The table lists the volume per atom, formation energy and density of 12 crystals that contain magnesium. All values come from calculations with SevenNet-0 in SevenNet.

| crystal | volume per atom (Å³) | formation energy (eV/atom) | density (g/cm³) |
|---|---|---|---|
| MgCd2Te3 (P3m1) | 35.7 | −0.626 | 4.897 |
| Cs3Mg3BrCl8 (Cm) | 29.3 | −2.004 | 3.154 |
| MgHgBi (half-Heusler) | 28.8 | −0.061 | 8.325 |
| Mg2TeS (Cm) | 28.3 | −1.111 | 3.060 |
| MgHg5Se3S3 (P3m1) | 28.3 | −0.364 | 6.663 |
| CaMgGe (half-Heusler) | 26.2 | −0.485 | 2.898 |
| Mg3Cd3Se2S4 (P3m1) | 26.0 | −0.974 | 3.710 |
| MgZn3Se4 (R3m) | 24.4 | −0.848 | 4.553 |
| MgZn5Se3S3 (P3m1) | 22.4 | −0.853 | 4.229 |
| MgAg3 (Cu3Au type) | 18.2 | −0.157 | 7.956 |
| Mg3Ni4Si3 (Pm) | 14.2 | −0.389 | 4.571 |
| MgZnO2 (Cmmm) | 12.9 | −2.041 | 3.919 |

As a rule, the density is higher where the formation energy is higher, with some exceptions. Compared with MgZnO2, CaMgGe has a higher formation energy (−0.485 eV/atom against −2.041 eV/atom) and still a density that is lower (2.898 g/cm³ against 3.919 g/cm³). The table places MgHgBi at the top in formation energy with −0.061 eV/atom and MgZnO2 at the bottom with −2.041 eV/atom.